### Calculated formation energy, density of states near the Fermi level and volume per atom for crystals that contain tellurium

For 21 crystals that contain tellurium I calculated the formation energy, density of states near the Fermi level and volume per atom with PBEsol in VASP 6.6.1. The results are in the table that follows.

```
crystal        structure  formation energy (eV/atom)  DOS within 0.2 eV of the Fermi level (states/eV per atom)  volume per atom (Å³)
TaTeO             Pmn2_1                     -1.2466                                                       0.60                 17.65
Li2Nb2Te3O3           R3                     -1.2734                                                       0.52                 18.18
Hf6FeTeS             P-6                     -0.6182                                                       0.68                 18.44
CrFeTe2            P-3m1                      0.0119                                                       0.48                 18.52
Cu2TeS              P3m1                     -0.0833                                                       0.69                 20.10
Zn3Te2Se           P-3m1                     -0.2294                                                       0.40                 21.21
Sc6VTe2            P-62m                     -0.5714                                                       0.74                 21.87
Zn2SnTeSe2         P-3m1                     -0.3401                                                       0.15                 22.22
Cu2HgGeTeSeS2         Cm                     -0.2184                                                       0.06                 22.32
VTe2           CdI2 type                     -0.3158                                                       0.74                 23.65
IrTe2               Pnnm                     -0.2246                                                       0.81                 23.85
CdHgTeS           P4/mmm                     -0.1710                                                       0.30                 23.87
BiP3Te4Se2          Imm2                      0.1426                                                       0.54                 24.39
Hg4Te2SeS         P4/mmm                     -0.0284                                                       0.54                 24.60
V2GeTe4            I-4m2                     -0.0447                                                       0.71                 24.94
Sc4Te3              R-3m                     -0.9251                                                       0.76                 25.01
GaIn3Te3Se          Immm                     -0.2897                                                       0.40                 27.05
SnAs2Te4           I-4m2                      0.0406                                                       0.59                 29.12
HfSnTe4            P-4m2                     -0.2720                                                       0.53                 30.48
PbTe             WC type                     -0.2525                                                       0.32                 33.71
AuBiTe2             P3m1                      0.0678                                                       0.29                 35.47
```

I see no clear relation between density of states near the Fermi level and formation energy in this table. Taking only the 3 crystals that contain mercury, I get a mean density of states near the Fermi level of 0.30 states/eV per atom, compared with 0.55 states/eV per atom for all other entries.